Shear modulus, Debye temperature and mean nearest-neighbour distance of crystals of space group I4mm: calculated values

Please find below the shear modulus, Debye temperature and mean nearest-neighbour distance of 13 crystals of space group I4mm, which I calculated with PBEsol in the unnamed code.

```
crystal        shear modulus (GPa)  elastic Debye temperature (K)  mean nearest-neighbour distance (Å)
Cs4Ca4SbAs2P                    10                          165.8                                3.187
Ba4I2BrClF4                     15                          190.9                                2.884
BaGa3Pt                         31                          230.4                                2.704
TaWGe                           81                          306.7                                2.742
Ta4SeS3N4                       70                          373.5                                2.278
AlCuRu                          67                          407.3                                2.534
Ti2Al2RhIrRu2                  113                          472.3                                2.598
HfTaNbN3                       131                          485.3                                2.173
Ta4Cr3RuN4                     179                          552.9                                2.067
TiTaNbN3                       173                          638.7                                2.123
Fe2Si3Ge                       121                          641.6                                2.340
TaNbMoC3                       208                          667.5                                2.179
ZrTi2N2O                       138                          717.4                                2.102
```

At 3.187 Å, the mean nearest-neighbour distance of Cs4Ca4SbAs2P is the largest in the table. That of Ta4Cr3RuN4, at 2.067 Å, is the smallest. Crystals with a larger mean nearest-neighbour distance tend, on the whole, to have a lower shear modulus. This does not hold for TaNbMoC3 and ZrTi2N2O. The mean nearest-neighbour distance of TaNbMoC3 is larger, at 2.179 Å against 2.102 Å, but its shear modulus is higher, at 208 GPa against 138 GPa. Please bear in mind that some of these crystals exist only on paper, and calculations of this kind cannot show whether all of them can be made.